**Calculated maximum gap near the Fermi level, distance to the site's neighbours and change in volume per atom for point defects in crystals that contain oxygen**

We calculated the maximum gap near the Fermi level, distance to the site's neighbours and change in volume per atom of 16 point defects in crystals that contain oxygen. The method was HSE06. The program was the unnamed code. The results are collected in the table below.

| crystal | crystal structure | defect | max. gap near the Fermi level (eV) | mean distance to neighbours (Å) | change in volume (%) |
|---|---|---|---|---|---|
| NbInO4 | P2/c | S-doped, cell of 24 atoms | 3.86 | 2.3781 | 5.088 |
| K2Ge2Pb2O7 | P-3 | Cs-doped, cell of 39 atoms | 4.27 | 3.0867 | 2.218 |
| LiNbO3 | R3c | V-doped, cell of 40 atoms | 4.55 | 1.9292 | -1.074 |
| LaTaO4 | Cmc2_1 | 12.5% Se | 2.93 | 2.7268 | 12.783 |
| Y2Si2O7 | C2/m | 10% Sc | 6.62 | 2.1434 | -1.334 |
| TiO2 | I4_1/amd | 25% Pd | 2.75 | 1.9709 | 0.772 |
| LiNbO2 | P6_3/mmc | 25% Se | 1.42 | 2.6100 | 19.991 |
| HfO2 | P4_2/nmc | 12.5% W | 2.81 | 2.0062 | -1.727 |
| GeO2 | P3_121 | 2.08% Se | 3.50 | 2.2800 | 2.496 |
| CaTiGeO5 | C2/c | Ga-doped, cell of 32 atoms | 3.42 | 1.8355 | 1.185 |
| LaGaSe2O | Pca2_1 | Zn-doped, cell of 40 atoms | 2.55 | 2.4531 | -0.562 |
| YTaO4 | P2/c | 6.25% Se | 4.49 | 2.4808 | 13.477 |
| Ag2O3 | Fdd2 | 8.33% In | 1.76 | 2.1433 | 0.231 |
| Nb2O5 | C2/c | 5% V | 3.78 | 1.9253 | -0.645 |
| Sr2GeO4 | Ama2 | Ba-doped, cell of 28 atoms | 5.03 | 2.5366 | 1.882 |
| Zn2BiSbO6 | R-3 | F-doped, cell of 30 atoms | 2.22 | 2.2462 | 3.235 |

Sorting the crystals by maximum gap near the Fermi level does not sort them by change in volume per atom. No clear link between the two appears here.